The table below lists the elastic constant C44 and Young's modulus of 8 crystals that contain oxygen. All values were calculated with SevenNet-l3i5 in SevenNet 0.13.0.

```
crystal,structure,C44 (GPa),Young's modulus (GPa)
Mg2HfGeO6,R3,68.70,197.16
La2TiFeO6,P4/mmm,49.40,149.26
MgZnIn4O8,F-43m,66.56,147.58
Mg2PbO4,spinel,70.16,119.00
Fe2RuBiO6,R3,39.30,108.42
ScInO3,P3m1,59.04,78.37
Mg3In2O5F2,I4/mmm,9.41,68.35
HgPbO3,R32,21.38,59.24
```

The elastic constant C44 mostly follows the Young's modulus, so that a higher Young's modulus tends to come with a higher elastic constant C44. This does not hold for La2TiFeO6 and Mg2PbO4. Although La2TiFeO6 has the higher Young's modulus of the two (149.26 GPa against 119.00 GPa), its elastic constant C44 is lower, at 49.40 GPa against 70.16 GPa. The highest Young's modulus in the table belongs to Mg2HfGeO6 (197.16 GPa), and the lowest to HgPbO3 (59.24 GPa).

The calculations describe the crystals as given, but they do not establish that all of them can be made. Some have so far existed only on paper.